Below are 16 crystals of space group I4/mmm. We calculated their density of states near the Fermi level and volume per atom with PBEsol, using GPAW 26.7.0.

| crystal | DOS within 0.2 eV of the Fermi level (states/eV per atom) | volume per atom (Å³) |
|---|---|---|
| HfV2N3 | 0.6 | 9.78 |
| ZrTi3N4 | 0.4 | 10.01 |
| Pt2BC2 | 0.4 | 10.33 |
| ZrTi2C3 | 0.1 | 10.93 |
| Zr3TiN4 | 0.4 | 11.21 |
| CoNi2Si6 | 0.2 | 12.83 |
| NbSi2 | 0.3 | 14.50 |
| Ti2W | 1.7 | 16.04 |
| YIr2Si2 | 0.3 | 16.18 |
| Li3Al | 0.4 | 16.88 |
| Nb3Au2 | 0.7 | 17.30 |
| CdAg2 | 0.3 | 17.57 |
| LaRu2As2 | 0.5 | 18.30 |
| SrAg2Si2 | 0.3 | 19.60 |
| Si2Pb | 0.5 | 20.45 |
| KGa2In2 | 0.3 | 24.74 |

Plot volume per atom against density of states near the Fermi level for these crystals. The points show no clear pattern. Of the crystals listed, 3 contain nitrogen. Their volume per atom averages 10.33 Å³, against 16.59 Å³ for the others. Of all crystals in the table, KGa2In2 has the largest volume per atom (24.74 Å³). HfV2N3 has the smallest volume per atom (9.78 Å³).